# Table of change in volume per atom and maximum gap near the Fermi level for zirconium-doped crystals

I calculated the change in volume per atom and maximum gap near the Fermi level of 16 zirconium-doped crystals with r2SCAN, using VASP, and the table lists the results.

```json
[
  {"crystal": "Hf2Sn2TeS7", "crystal structure": "Cm", "defect": "Zr-doped, cell of 24 atoms", "change in volume (%)": 0.34, "max. gap near the Fermi level (eV)": 0.252},
  {"crystal": "YSc2Al2N5", "crystal structure": "R3m", "defect": "Zr-doped, cell of 40 atoms", "change in volume (%)": 0.13, "max. gap near the Fermi level (eV)": 0.400},
  {"crystal": "Y3InN4", "crystal structure": "R-3m", "defect": "Zr-doped, cell of 32 atoms", "change in volume (%)": -1.34, "max. gap near the Fermi level (eV)": 1.187},
  {"crystal": "ZnO", "crystal structure": "wurtzite", "defect": "Zr-doped, cell of 36 atoms", "change in volume (%)": 3.55, "max. gap near the Fermi level (eV)": 1.256},
  {"crystal": "TiSiC2", "crystal structure": "P6_3mc", "defect": "Zr-doped, cell of 32 atoms", "change in volume (%)": 1.65, "max. gap near the Fermi level (eV)": 1.325},
  {"crystal": "YSb", "crystal structure": "zinc blende", "defect": "Zr-doped, cell of 32 atoms", "change in volume (%)": -1.31, "max. gap near the Fermi level (eV)": 1.638},
  {"crystal": "SnO2", "crystal structure": "P4_2/mnm", "defect": "Zr-doped, cell of 24 atoms", "change in volume (%)": 0.91, "max. gap near the Fermi level (eV)": 2.184},
  {"crystal": "ZnS", "crystal structure": "P6_3mc", "defect": "Zr-doped, cell of 36 atoms", "change in volume (%)": 2.04, "max. gap near the Fermi level (eV)": 2.299},
  {"crystal": "BaSrTi2O6", "crystal structure": "Amm2", "defect": "Zr-doped, cell of 30 atoms", "change in volume (%)": 2.79, "max. gap near the Fermi level (eV)": 2.554},
  {"crystal": "Ba2HfTiO6", "crystal structure": "Fm-3m", "defect": "Zr-doped, cell of 40 atoms", "change in volume (%)": 0.37, "max. gap near the Fermi level (eV)": 2.862},
  {"crystal": "TiGeO4", "crystal structure": "I4_1/a", "defect": "Zr-doped, cell of 24 atoms", "change in volume (%)": 2.66, "max. gap near the Fermi level (eV)": 3.043},
  {"crystal": "HfTiO4", "crystal structure": "Pmc2_1", "defect": "Zr-doped, cell of 24 atoms", "change in volume (%)": 0.33, "max. gap near the Fermi level (eV)": 3.169},
  {"crystal": "ScBiO3", "crystal structure": "R3c", "defect": "Zr-doped, cell of 30 atoms", "change in volume (%)": 1.26, "max. gap near the Fermi level (eV)": 3.365},
  {"crystal": "YTaO4", "crystal structure": "C2/c", "defect": "Zr-doped, cell of 24 atoms", "change in volume (%)": -2.51, "max. gap near the Fermi level (eV)": 3.792},
  {"crystal": "Hf2SiSnO8", "crystal structure": "I-4m2", "defect": "Zr-doped, cell of 24 atoms", "change in volume (%)": 0.59, "max. gap near the Fermi level (eV)": 4.186},
  {"crystal": "ScTaSiGeO8", "crystal structure": "I-4m2", "defect": "Zr-doped, cell of 48 atoms", "change in volume (%)": 1.41, "max. gap near the Fermi level (eV)": 4.301}
]
```

Of the crystals listed, Zr-doped ZnO has the largest change in volume per atom, 3.55 %, and Zr-doped YTaO4 the smallest, -2.51 %. Sorting the crystals by change in volume per atom brings no clear order into their maximum gap near the Fermi level. Averaged over the 4 crystals that contain yttrium, the change in volume per atom comes to -1.26 %, against 1.49 % for the rest.